Crystals of two elements: formation energy, density and mean nearest-neighbour distance

For 10 crystals of two elements, this entry gives formation energy, density and mean nearest-neighbour distance as obtained from SevenNet-0 calculations in SevenNet 0.13.0. Being fixed by the formula, the mean atomic mass is listed for reference and was not calculated.

```json
[
  {"crystal": "TaGe", "structure": "I-4m2", "mean atomic mass (u)": 126.79, "formation energy (eV/atom)": 0.085, "density (g/cm³)": 11.7, "mean nearest-neighbour distance (Å)": 2.6113},
  {"crystal": "PbBi", "structure": "R-3m", "mean atomic mass (u)": 208.09, "formation energy (eV/atom)": 0.028, "density (g/cm³)": 10.9, "mean nearest-neighbour distance (Å)": 3.5173},
  {"crystal": "In2Ag", "structure": "R3m", "mean atomic mass (u)": 112.50, "formation energy (eV/atom)": -0.024, "density (g/cm³)": 7.9, "mean nearest-neighbour distance (Å)": 2.9526},
  {"crystal": "LiAl3", "structure": "Cu3Au type", "mean atomic mass (u)": 21.97, "formation energy (eV/atom)": -0.111, "density (g/cm³)": 2.2, "mean nearest-neighbour distance (Å)": 2.8460},
  {"crystal": "Co2Si3", "structure": "P-4c2", "mean atomic mass (u)": 40.42, "formation energy (eV/atom)": -0.405, "density (g/cm³)": 5.5, "mean nearest-neighbour distance (Å)": 2.2399},
  {"crystal": "PtO2", "structure": "Pnnm", "mean atomic mass (u)": 75.69, "formation energy (eV/atom)": -0.495, "density (g/cm³)": 11.1, "mean nearest-neighbour distance (Å)": 2.0246},
  {"crystal": "LuPd3", "structure": "Cu3Au type", "mean atomic mass (u)": 123.56, "formation energy (eV/atom)": -0.939, "density (g/cm³)": 12.0, "mean nearest-neighbour distance (Å)": 2.8905},
  {"crystal": "AlRh", "structure": "CsCl type", "mean atomic mass (u)": 64.95, "formation energy (eV/atom)": -1.112, "density (g/cm³)": 8.0, "mean nearest-neighbour distance (Å)": 2.6018},
  {"crystal": "In2O3", "structure": "Pbca", "mean atomic mass (u)": 55.53, "formation energy (eV/atom)": -1.585, "density (g/cm³)": 7.1, "mean nearest-neighbour distance (Å)": 2.1577},
  {"crystal": "TiO2", "structure": "Fd-3m", "mean atomic mass (u)": 26.62, "formation energy (eV/atom)": -3.040, "density (g/cm³)": 1.8, "mean nearest-neighbour distance (Å)": 1.8201}
]
```

In this set the mean nearest-neighbour distance is largest for PbBi (3.5173 Å) and smallest for TiO2 (1.8201 Å). A higher formation energy goes, on the whole, with a larger mean nearest-neighbour distance. Compared with In2Ag, TaGe has a higher formation energy, 0.085 eV/atom against −0.024 eV/atom. Even so, its mean nearest-neighbour distance of 2.6113 Å is smaller than that of In2Ag, 2.9526 Å. Another exception is formed by Co2Si3 and LuPd3, since Co2Si3 combines the higher formation energy (−0.405 eV/atom, versus −0.939 eV/atom for LuPd3) with a mean nearest-neighbour distance that is smaller (2.2399 Å, versus 2.8905 Å).